## Computed effective electron mass and band gap for crystals of space group P4mm that contain oxygen

For 8 crystals of space group P4mm that contain oxygen, the effective electron mass and band gap have been calculated with r2SCAN+rVV10, using VASP. The results are collected in the table below. Prior to these calculations, the crystal structures had been relaxed with rev-vdW-DF2.

| crystal | electron mass (mₑ) | band gap (eV) |
|---|---|---|
| MgPbO2 | 0.56 | 2.0 |
| MgSn3O4 | 0.48 | 1.3 |
| MgSnO2 | 0.52 | 1.9 |
| MgGeSn4O6 | 0.37 | 0.8 |
| SrSnO2 | 0.50 | 1.3 |
| CdPb3O4 | 0.48 | 1.6 |
| BaSnO2 | 0.34 | 1.0 |
| GeSnO2 | 0.28 | 0.9 |

The values of effective electron mass are bounded by those of MgPbO2 and GeSnO2, at 0.56 mₑ and 0.28 mₑ respectively. On the whole, band gap and effective electron mass move in the same direction across the table, although individual crystals depart from this. This does not hold for CdPb3O4 and SrSnO2. The band gap is 1.6 eV for CdPb3O4 and 1.3 eV for SrSnO2, while the effective electron mass is 0.48 mₑ and 0.50 mₑ, so the effective electron mass of CdPb3O4 is smaller.